Below are maximum atomic spin moment and density of states near the Fermi level of 10 point defects in crystals that contain iron. We calculated them with GPAW at the PBEsol level. The geometries come from an earlier relaxation with PBE.

```
crystal,crystal structure,defect,max. spin moment of an atom (μB),DOS within 0.4 eV of the Fermi level (states/eV per atom)
TiFeSb,half-Heusler,"Nb-doped, cell of 24 atoms",1.1,0.909
In2FeS4,spinel,25% Co,3.2,0.518
Fe,bcc,3.12% Li,2.2,0.964
LuFe2,cubic Laves,25% Sc,1.8,0.913
FeCoSi,P-3m1,"25% Ga, −1.2% biaxial strain in the (0001) plane",2.7,0.675
Fe3Pt,Cu3Au type,16.7% Co,2.7,1.071
Fe7Co,Im-3m,"Au-doped, cell of 32 atoms",2.4,0.839
FeRh,CsCl type,25% Mn,3.5,0.939
Fe3N,P6_322,25% B,2.1,0.849
LiFeAs,P4/nmm,25% Zn,0.0,0.604
```

Knowing the density of states near the Fermi level tells little about the maximum atomic spin moment here. Of all entries, Fe3Pt with 16.7% Co has the highest density of states near the Fermi level, 1.071 states/eV per atom. In2FeS4 with 25% Co has the lowest one, 0.518 states/eV per atom.